Computed mean nearest-neighbour distance and band gap for films with (110) faces that contain selenium

The values in this table come from LDA calculations in CP2K and cover the mean nearest-neighbour distance and band gap of 10 films with (110) faces that contain selenium.

| crystal | crystal structure | film | mean nearest-neighbour distance (Å) | band gap (eV) |
|---|---|---|---|---|
| SnSe(110) | – | 11 Å, Se at the surface | 2.8427 | 0.00 |
| Cd2SeS(110) | P4/mmm | 8.3 Å | 2.6867 | 0.00 |
| Sn5Se3S2(110) | – | 11 Å, S at the surface | 2.7933 | 0.00 |
| Sn5Te2Se3(110) | – | 11 Å, Te at the surface | 2.9118 | 0.00 |
| Ga2Cu2Te3Se(110) | – | 8 Å, Se at the surface | 2.4501 | 0.97 |
| GaAgSe2(110) | I-42d | 6.3 Å | 2.4017 | 1.26 |
| CdSe(110) | zinc blende | 8.6 Å | 2.5741 | 1.33 |
| InAgSe2(110) | I-42d | 4.3 Å | 2.5204 | 1.74 |
| Na2Se(110) | antifluorite | 4.8 Å | 2.7876 | 2.05 |
| AlAgSe2(110) | I-42d | 4.2 Å | 2.3835 | 2.55 |

The table shows a tendency for the mean nearest-neighbour distance to decrease as the band gap increases. Na2Se(110) departs from this tendency: its band gap is larger than that of Ga2Cu2Te3Se(110) (2.05 eV against 0.97 eV), yet its mean nearest-neighbour distance is larger (2.7876 Å against 2.4501 Å). Among the 3 crystals that contain tin, the mean band gap is 0.00 eV, against 1.41 eV for all other entries.